### Calculated values: formation energy and mean nearest-neighbour distance of crystals of space group P4/mmm

We calculated the formation energy and mean nearest-neighbour distance of 11 crystals of space group P4/mmm with PBEsol in VASP. The table collects the results.

| crystal | formation energy (eV/atom) | mean nearest-neighbour distance (Å) |
|---|---|---|
| MnFe3 | 0.0422 | 2.41 |
| AlCdNi6C2 | -0.1673 | 2.03 |
| Mn3NiN | -0.1387 | 2.00 |
| ScTaPb2O6 | -2.4139 | 2.14 |
| GeSnPb2Se4 | -0.3925 | 2.98 |
| Cd7Pb | 0.0434 | 3.09 |
| CsRbBa2Cl6 | -2.2325 | 3.21 |
| Hf2ZnPd | -0.4198 | 2.83 |
| BeHgS2 | -0.0329 | 2.57 |
| ZrVPd2Si4 | -0.5578 | 2.60 |
| Mg4P2Se | -0.5165 | 2.62 |

In the table, the highest formation energy belongs to Cd7Pb (0.0434 eV/atom) and the lowest formation energy to ScTaPb2O6 (-2.4139 eV/atom). Across the table, the formation energy gives no clear indication of the mean nearest-neighbour distance.